**Calculated band gap and mean nearest-neighbour distance of sheets that contain strontium**

We consider 9 sheets that contain strontium. Their band gap and mean nearest-neighbour distance, given in the table, are results of PBE calculations carried out in CP2K.

```
crystal,band gap (eV),mean nearest-neighbour distance (Å)
SrIBr,4.5,3.1765
SrZrTe6,0.0,3.1188
BaSrI2F2,4.4,2.8921
SrCdBr4,3.2,2.8786
Sr3CaCd4Br16,3.2,2.8692
SrCaCd2Br8,3.2,2.8643
SrCa3Cd4Br16,3.3,2.8548
SrIF,4.5,2.8470
SrO,2.2,2.4848
```

The largest mean nearest-neighbour distance in the table belongs to SrIBr (3.1765 Å), the smallest to SrO (2.4848 Å). No clear tendency links the mean nearest-neighbour distance with the band gap in this set of crystals.